## Progress table: surface energy and net spin moment per atom of films that contain iron

So far I have finished 7 films that contain iron. The table shows their surface energy and net spin moment per atom, all calculated with PBE in VASP 6.6.1.

| crystal | crystal structure | film | surface energy (J/m²) | net moment per atom (μB) |
|---|---|---|---|---|
| Fe5Co(010) | Cmmm | 8.0 Å | 2.4 | 2.457 |
| Fe3CoNi2(010) | C2/m | 7.2 Å | 2.4 | 1.878 |
| Fe2CoNi(100) | Imm2 | 3.7 Å | 2.2 | 2.123 |
| Fe2Co2NiPt(110) | P4/mmm | 8.2 Å | 1.9 | 1.719 |
| FeCu4(10-11) | R-3m | 4.4 Å | 1.6 | 0.565 |
| FeHgPt2(110) | P4/mmm | 4.1 Å | 1.3 | 0.984 |
| AlFeF5(100) | Immm | 3.6 Å | 0.4 | 0.571 |

Fe5Co(010) comes out with the largest net spin moment per atom in the table, 2.457 μB, while the smallest net spin moment per atom, 0.565 μB, belongs to FeCu4(10-11). I see a general tendency for a higher surface energy to go with a larger net spin moment per atom.

The trend fails for Fe3CoNi2(010) and Fe2CoNi(100). Fe3CoNi2(010) leads in surface energy, 2.4 J/m² to 2.2 J/m², and yet its net spin moment per atom of 1.878 μB is smaller than the 2.123 μB of Fe2CoNi(100). The 4 crystals that contain cobalt have a mean net spin moment per atom of 2.044 μB, while the others average 0.707 μB.